Tabulated net spin moment per atom, density of states near the Fermi level and degree of spin polarisation near the Fermi level of crystals of space group P-6m2 that contain tellurium

The table below lists the net spin moment per atom, density of states near the Fermi level and degree of spin polarisation near the Fermi level of 6 crystals of space group P-6m2 that contain tellurium, as calculated with r2SCAN+rVV10 in VASP 6.6.1. All crystal structures had been relaxed with PBE+D3(BJ) before the present calculations were made.

| crystal | net moment per atom (μB) | DOS within 0.2 eV of the Fermi level (states/eV per atom) | degree of spin polarisation (%) |
|---|---|---|---|
| VGaTe4 | 0.23 | 0.6 | 11 |
| TiMoTe2S2 | 0.04 | 0.6 | 40 |
| VSbTe4 | 0.18 | 0.4 | 24 |
| VMoTe2S2 | 0.20 | 0.5 | 10 |
| VBiTe4 | 0.19 | 0.5 | 20 |
| VTeSe | 0.35 | 0.3 | 1 |

At 40 %, the degree of spin polarisation near the Fermi level of TiMoTe2S2 is the highest in this set. That of VTeSe, at 1 %, is the lowest. A tendency is apparent: where the net spin moment per atom is larger, the degree of spin polarisation near the Fermi level is usually lower. This does not hold for VGaTe4 and VMoTe2S2. The net spin moment per atom is 0.23 μB for VGaTe4 and 0.20 μB for VMoTe2S2, whereas the degree of spin polarisation near the Fermi level is 11 % for VGaTe4 and 10 % for VMoTe2S2, so that the degree of spin polarisation near the Fermi level of VGaTe4 is higher.